The table below lists the densities of states near the Fermi level of 12 crystals of space group P3m1 that contain sulfur, calculated with LDA in SIESTA. Prior to these calculations, the geometries were relaxed with rev-vdW-DF2. The mean atomic mass listed in the table follows from the composition and requires no calculation.

| crystal | DOS within 0.2 eV of the Fermi level (states/eV per atom) | mean atomic mass (u) |
|---|---|---|
| Nb2Te2SeS | 1.157 | 92 |
| TaWSeS3 | 0.409 | 90 |
| WPbSeS3 | 0.356 | 94 |
| Ti2PtSe4S2 | 0.256 | 75 |
| MoSnS4 | 0.226 | 57 |
| WSnSeS3 | 0.213 | 80 |
| Sn2SeS3 | 0.403 | 69 |
| RePbSe2S2 | 0.784 | 103 |
| Re2SeS3 | 0.831 | 91 |
| WSnS4 | 0.229 | 72 |
| ZrWSeS3 | 0.282 | 75 |
| TaMoSe3S | 0.443 | 91 |

The mean atomic mass tends to be higher where the density of states near the Fermi level is higher, although the trend is not strict. One departure from the trend involves Sn2SeS3 and WSnSeS3: Sn2SeS3 has the higher density of states near the Fermi level of the two (0.403 states/eV per atom versus 0.213 states/eV per atom) but the lower mean atomic mass (69 u versus 80 u). The mean density of states near the Fermi level is 0.268 states/eV per atom for the 4 crystals that contain tin and 0.565 states/eV per atom for the rest of the set.